We now look at 6 crystals of three elements. Their shear modulus, longitudinal speed of sound and volume per atom, as given below, come from PBE calculations carried out in VASP 6.6.1.

```
crystal,shear modulus (GPa),longitudinal speed of sound (km/s),volume per atom (Å³)
Mg5ZnO6 (Cmmm),108,8.6,9.69
ZrHf3O8 (C222),47,5.8,14.26
GaBP2 (P3m1),79,7.5,16.02
BaSrCl4 (Pmmn),12,3.8,31.25
Ge2SnPb (P-4m2),22,3.3,31.70
Cd4Te3S (P-43m),14,3.3,33.48
```

Cd4Te3S has the largest volume per atom of the table, 33.48 Å³. At the other end is Mg5ZnO6, with 9.69 Å³. Crystals with a higher longitudinal speed of sound mostly have a smaller volume per atom, although this is a tendency rather than a strict rule. Compare GaBP2 with ZrHf3O8. Although the longitudinal speed of sound of GaBP2 (7.5 km/s) is higher than that of ZrHf3O8 (5.8 km/s), the volume per atom of GaBP2 (16.02 Å³) is larger than that of ZrHf3O8 (14.26 Å³).